The table lists the work function, density of states near the Fermi level and net spin moment per atom of 11 single layers, calculated with r2SCAN in VASP. Before these calculations, the structures had been relaxed with PBEsol.

```
crystal,work function (eV),DOS within 0.2 eV of the Fermi level (states/eV per atom),net moment per atom (μB)
TaCrTe4,4.605,0.22,0.466
MnFeP2Se6,5.064,0.48,0.886
FeBr2,5.152,0.76,1.333
TaCrSe4,5.225,0.21,0.475
MnFeP2S6,5.327,0.42,0.897
CrTe2,5.433,0.39,0.840
Mo3Se2S4,5.448,0.22,0.140
TaCrS4,5.874,0.21,0.490
VSnSe2S2,5.878,0.35,0.183
MnFeP2O6,5.887,0.48,0.900
VCl3,6.191,0.58,0.500
```

As a tendency, a larger net spin moment per atom goes with a higher density of states near the Fermi level. A few crystals may depart from it. An exception can be seen in MnFeP2S6 and VCl3. With a net spin moment per atom of 0.897 μB against 0.500 μB, MnFeP2S6 has the larger net spin moment per atom, and still its density of states near the Fermi level is lower: 0.42 states/eV per atom against 0.58 states/eV per atom for VCl3.

The comparison of TaCrS4 with VSnSe2S2 shows the same kind of departure. Although TaCrS4 has a larger net spin moment per atom than VSnSe2S2 (0.490 μB versus 0.183 μB), its density of states near the Fermi level is lower, 0.21 states/eV per atom as opposed to 0.35 states/eV per atom. A mean net spin moment per atom of 1.004 μB is found for the 4 crystals that contain iron, against 0.442 μB for the remaining ones. No crystal in the table has a net spin moment per atom above that of FeBr2, which is 1.333 μB, and none has one below that of Mo3Se2S4, which is 0.140 μB.